This table holds calculated formation energy and density for 19 crystals of space group Immm. The method was PBE, and the program Quantum ESPRESSO. The mean atomic mass in the table is not a result of the calculations. It follows directly from the chemical formula.

| crystal | formation energy (eV/atom) | density (g/cm³) | mean atomic mass (u) |
|---|---|---|---|
| Lu2Sc3N5 | -1.911 | 7.5 | 55.48 |
| Zr2HfN3 | -1.757 | 9.3 | 67.16 |
| Hf2TiN3 | -1.717 | 11.1 | 74.48 |
| ZrHf2C3 | -0.972 | 10.5 | 80.71 |
| Y2ScIn2N5 | -0.931 | 6.5 | 52.24 |
| Hf3Ru2N5 | -0.897 | 12.0 | 80.76 |
| Nb5C2N3 | -0.866 | 8.0 | 53.06 |
| Zr2TiC3 | -0.852 | 6.1 | 44.39 |
| TaNb2P3 | -0.583 | 7.8 | 76.61 |
| Al2InN3 | -0.528 | 5.8 | 35.13 |
| Sc3CoC4 | -0.519 | 4.5 | 30.23 |
| Sc3NiC4 | -0.501 | 4.5 | 30.20 |
| Cs2ZrAsP | -0.276 | 3.7 | 92.59 |
| In6Ni4CuAu | -0.155 | 8.8 | 98.68 |
| CuAgAu2Sn2 | -0.079 | 11.2 | 133.80 |
| AgAu4 | -0.033 | 16.6 | 179.15 |
| BiSbTe3 | -0.027 | 7.1 | 142.71 |
| Ni3Pd2 | 0.038 | 10.1 | 77.78 |
| Pt2Ir | 0.088 | 21.2 | 194.13 |

In general, the density is higher where the mean atomic mass is higher. An exception is found in Cs2ZrAsP and Nb5C2N3: the mean atomic mass of Cs2ZrAsP is higher (92.59 u against 53.06 u), but its density of 3.7 g/cm³ is lower than the 8.0 g/cm³ of Nb5C2N3. That Cs2ZrAsP is less dense than Nb5C2N3, while having the heavier atoms, is explained by the space those atoms occupy. The volume per atom is 41.385 Å³, compared with 11.005 Å³ in Nb5C2N3, and this outweighs the difference in mass. The density ranges from 3.7 g/cm³ for Cs2ZrAsP to 21.2 g/cm³ for Pt2Ir.